### Table of distance to the site's neighbours and change in volume per atom: point defects in crystals that contain oxygen

The table below lists the distance to the site's neighbours and change in volume per atom of 12 point defects in crystals that contain oxygen, all calculated with SevenNet-0 in SevenNet.

| crystal | crystal structure | defect | mean distance to neighbours (Å) | change in volume (%) |
|---|---|---|---|---|
| Al4CO4 | Cmc2_1 | 12.5% Pb | 2.3198 | 5.4 |
| LiMg6GaO8 | P4/mmm | In-doped, cell of 32 atoms | 2.2131 | 4.3 |
| YTaO4 | P2/c | Ca-doped, cell of 24 atoms | 2.5274 | 3.7 |
| TiO2 | Pnma | 6.25% F | 2.1065 | 2.1 |
| ZrTiO4 | Pmc2_1 | N-doped, cell of 24 atoms | 1.9847 | 0.9 |
| Ti3GeO8 | C222 | 4.17% N | 1.9089 | 0.4 |
| SrTi2PbO6 | P4mm | 25% Ta | 1.9905 | 0.4 |
| Ba2TiSnO6 | Pmm2 | N-doped, cell of 40 atoms | 1.8036 | 0.1 |
| BaSrTa2O6 | P4/mmm | N-doped, cell of 40 atoms | 1.9548 | 0.1 |
| BaSnO3 | cubic perovskite | K-doped, cell of 35 atoms | 3.0139 | -0.4 |
| ZrO2 | P2_1/c | 12.5% Nb | 2.1387 | -0.7 |
| K2CaC2O6 | R-3m | Sr-doped, cell of 44 atoms | 2.8588 | -1.8 |

Among the crystals in the table, K-doped BaSnO3 has the largest distance to the site's neighbours at 3.0139 Å, and N-doped Ba2TiSnO6 has the smallest at 1.8036 Å. The change in volume per atom does not follow the distance to the site's neighbours in any obvious pattern within this set. Of the crystals in the table, 5 contain titanium. Their mean distance to the site's neighbours is 1.9588 Å, while the rest average 2.4324 Å.